# Calculated surface energy, ionisation energy and band gap for films that contain oxygen

The table below lists the surface energy, ionisation energy and band gap of 10 films that contain oxygen, calculated with PBE+D3(BJ) in CP2K.

| crystal | crystal structure | film | surface energy (J/m²) | ionisation energy (eV) | band gap (eV) |
|---|---|---|---|---|---|
| SiO2(110) | rutile | 5.9 Å | 1.3 | 8.3 | 4.028 |
| GeO2(0001) | P3_221 | 5.7 Å | 1.7 | 8.2 | 1.943 |
| SnO2(100) | rutile | 7.2 Å | 1.4 | 8.0 | 1.286 |
| AlGaO3(10-11) | R-3 | 8.1 Å | 2.1 | 7.2 | 2.586 |
| TeO2(001) | P4_32_12 | 7.4 Å | 0.5 | 6.4 | 2.775 |
| CeO2(111) | fluorite | 9.5 Å | 1.0 | 6.3 | 1.837 |
| ZnO(10-10) | wurtzite | 8.4 Å | 1.1 | 5.9 | 1.067 |
| In2O3(0001) | R-3c | 4.9 Å | 1.4 | 5.7 | 1.120 |
| Bi2TeO2(101) | I4/mmm | 7.6 Å | 0.8 | 4.3 | 0.937 |
| NaLaO2(11-20) | R-3m | 5.4 Å | 1.5 | 3.3 | 1.732 |

Of all entries, SiO2(110) has the largest band gap, at 4.028 eV, while Bi2TeO2(101) has the smallest band gap, at 0.937 eV. A larger band gap mostly goes together with a higher ionisation energy in this table. A counterexample is given by NaLaO2(11-20) and ZnO(10-10). Although NaLaO2(11-20) has the larger band gap (1.732 eV against 1.067 eV), a lower ionisation energy is obtained for it (3.3 eV against 5.9 eV).